This table holds calculated values for 7 crystals that contain nitrogen. It gives their birefringence, electronic permittivity, band gap and volume per atom. PBE in ABINIT was used.

```
crystal               birefringence, extraordinary less ordinary index  electronic relative permittivity  band gap (eV)  volume per atom (Å³)
BN (wurtzite)                                                   0.0374                             4.555            5.2                  5.97
LiMgN (half-Heusler)                                            0.0000                             5.102            2.3                 10.48
AlN (zinc blende)                                               0.0000                             4.585            3.3                 10.67
Al5GaN6 (P31m)                                                  0.0459                             4.718            3.6                 10.82
Al5InN6 (P31m)                                                  0.0525                             5.005            2.9                 11.42
YScInN3 (P3m1)                                                 -0.0495                             9.404            1.2                 13.10
KNO3 (R3m)                                                     -0.1979                             2.120            3.0                 16.72
```

Crystals with a larger band gap mostly have a lower electronic permittivity. The tendency does not hold for Al5GaN6 and KNO3. The band gap of Al5GaN6 is larger (3.6 eV, against 3.0 eV for KNO3). Its electronic permittivity is higher (4.718, against 2.120). The electronic permittivity ranges from 2.120 for KNO3 to 9.404 for YScInN3.